**Net spin moment per atom and work function of films with (110) faces that contain iron**

The table contains 9 films with (110) faces that contain iron. For each crystal it shows the net spin moment per atom and work function, calculated with r2SCAN in VASP. Before these calculations, the structures had been relaxed with PBEsol, which is a different method.

```
crystal          crystal structure                    film  net moment per atom (μB)  work function (eV)
MnFeNi2(110)                  Pmmm                   8.1 Å                      1.98               4.719
FeRh(110)                CsCl type                   8.4 Å                      2.17               4.839
FeCo(110)                        –  8 Å, Fe at the surface                      2.33               4.931
MnFe2NiPt2(110)             P4/mmm                   7.6 Å                      1.99               4.733
GaFe3(110)                   Fm-3m                   4.0 Å                      2.06               4.479
Fe(110)                        bcc                  11.8 Å                      2.63               5.016
FeNi(110)                        –  9 Å, Fe at the surface                      1.76               4.606
FePd(110)                   P4/mmm                   9.4 Å                      1.79               4.510
Fe2CoNi(110)                  Pmmm                   4.0 Å                      2.12               4.891
```

Of all crystals in the table, Fe(110) has the largest net spin moment per atom and FeNi(110) the smallest. As a rule of thumb for this table, the larger the net spin moment per atom, the larger the work function. Not every pair of crystals follows it. The tendency does not hold for GaFe3(110) and MnFeNi2(110). For GaFe3(110), the net spin moment per atom is 2.06 μB and the work function is 4.479 eV. For MnFeNi2(110), they are 1.98 μB and 4.719 eV. So GaFe3(110) has the larger net spin moment per atom but the smaller work function. For the 4 crystals that contain nickel, the mean net spin moment per atom is 1.96 μB, compared with 2.20 μB for the others.